Crystals that contain magnesium, effective hole mass, mean nearest-neighbour distance and band gap

Below are effective hole mass, mean nearest-neighbour distance and band gap of 15 crystals that contain magnesium, calculated with SG4 using VASP.

| crystal | structure | hole mass (mₑ) | mean nearest-neighbour distance (Å) | band gap (eV) |
|---|---|---|---|---|
| MgCd4Te5 | R3m | 0.205 | 2.803 | 0.931 |
| MgZnCd2Te4 | Amm2 | 0.212 | 2.714 | 1.016 |
| MgGeSb2 | I-42d | 0.073 | 2.682 | 0.331 |
| MgGeSbAs | P-4 | 0.134 | 2.553 | 0.433 |
| MgZnCd2Se4 | Amm2 | 0.242 | 2.523 | 1.014 |
| Ba2MgO3 | P-3m1 | 1.017 | 2.504 | 2.005 |
| MgGeAs2 | I-42d | 0.135 | 2.476 | 0.711 |
| Mg2C | antifluorite | 0.328 | 2.346 | 0.587 |
| Ca2MgO3 | P-3m1 | 0.882 | 2.280 | 3.912 |
| Mg3BeC2 | Pn-3m | 0.355 | 2.252 | 0.551 |
| MgBeC | half-Heusler | 0.406 | 2.126 | 0.750 |
| MgZnCd2O4 | Amm2 | 0.270 | 2.035 | 0.359 |
| Mg2AlGa3O8 | R-3m | 1.413 | 1.952 | 3.485 |
| MgGeN2 | I-42d | 0.528 | 1.921 | 2.581 |
| MgBe7C4 | P-43m | 0.347 | 1.910 | 0.772 |

Crystals with a larger effective hole mass mostly have a larger band gap too. An exception: Mg3BeC2 has a larger effective hole mass than MgCd4Te5 (0.355 mₑ, 0.205 mₑ), and still its band gap is smaller (0.551 eV, 0.931 eV). MgBeC and MgZnCd2Te4 also break the trend: MgBeC has the larger effective hole mass (0.406 mₑ against 0.212 mₑ), yet its band gap is smaller (0.750 eV against 1.016 eV). The band gap averages 2.440 eV over the 4 crystals that contain oxygen and 0.880 eV over the rest. At 3.912 eV, the band gap of Ca2MgO3 is the largest here. The band gap of MgGeSb2, 0.331 eV, is the smallest.